Crystals of space group Cm: formation energy, minimum optical phonon frequency and density

Listed: formation energy, minimum optical phonon frequency and density of 6 crystals of space group Cm, computed with LDA in VASP.

```
crystal     formation energy (eV/atom)  min. optical phonon at Γ (cm⁻¹)  density (g/cm³)
GaAl3As4                       −0.4210                            63.08              4.2
Al3GaSbAs3                     −0.3427                            54.16              4.3
Sc2AlGaO6                      −3.3028                            83.82              4.6
GaB2AsN2                       −0.3937                           149.45              5.5
GeSnTe2                        −0.1742                            39.73              6.6
In3BN4                         −0.1390                          −459.17              6.8
```

The highest formation energy is found for In3BN4 (−0.1390 eV/atom), the lowest for Sc2AlGaO6 (−3.3028 eV/atom). A higher minimum optical phonon frequency mostly goes with a lower formation energy here. The trend is not followed by GaB2AsN2 and GaAl3As4. The minimum optical phonon frequency of GaB2AsN2 is higher (149.45 cm⁻¹, against 63.08 cm⁻¹ for GaAl3As4), while the formation energy of GaB2AsN2, at −0.3937 eV/atom, is higher than the −0.4210 eV/atom of GaAl3As4. In the phonon table, an imaginary frequency is listed as a negative value. Such a mode means that the structure is unstable as given.